For 14 crystals that contain sulfur we tabulate the effective electron masses. These are computed results, obtained with PBE using CP2K 2026.2. We take the structures as relaxed with PBEsol, a separate method from the one behind the tabulated values. The column of mean atomic masses needs no calculation, since it comes straight from the formula.

| crystal | structure | mean atomic mass (u) | electron mass (mₑ) |
|---|---|---|---|
| Zn2SeS | P-4m2 | 60 | 0.14 |
| Zn6Cd2Se3S5 | P3m1 | 63 | 0.13 |
| Na2SO4 | Fddd | 20 | 0.53 |
| Y3AlCdS7 | P6_3 | 53 | 0.56 |
| Zn4TeSeS2 | P-4m2 | 67 | 0.13 |
| MnCd2S3 | Imm2 | 63 | 0.10 |
| ZnHgS2 | P3m1 | 83 | 0.08 |
| NaLiS2 | P-3m1 | 24 | 0.51 |
| WSO6 | P42_12 | 39 | 0.97 |
| Li2SO4 | Fddd | 16 | 0.63 |
| Mg3Cd4HgSe4S4 | P3m1 | 73 | 0.14 |
| Bi2SO2 | I4/mmm | 96 | 0.19 |
| AlGaIn2S6 | R3 | 52 | 0.11 |
| MnZn2S3 | I-4m2 | 47 | 0.56 |

Of the crystals listed, WSO6 has the largest effective electron mass (0.97 mₑ) and ZnHgS2 the smallest (0.08 mₑ). The mean atomic mass and the effective electron mass tend to move in opposite directions: a higher mean atomic mass mostly goes with a smaller effective electron mass. One case running against this is Bi2SO2, whose mean atomic mass (96 u) exceeds that of AlGaIn2S6 (52 u) while its effective electron mass (0.19 mₑ) is larger than that of AlGaIn2S6 (0.11 mₑ). With mean atomic masses of 53 u and 52 u, Y3AlCdS7 and AlGaIn2S6 are close in this respect, yet the effective electron mass is 0.56 mₑ for the one and 0.11 mₑ for the other.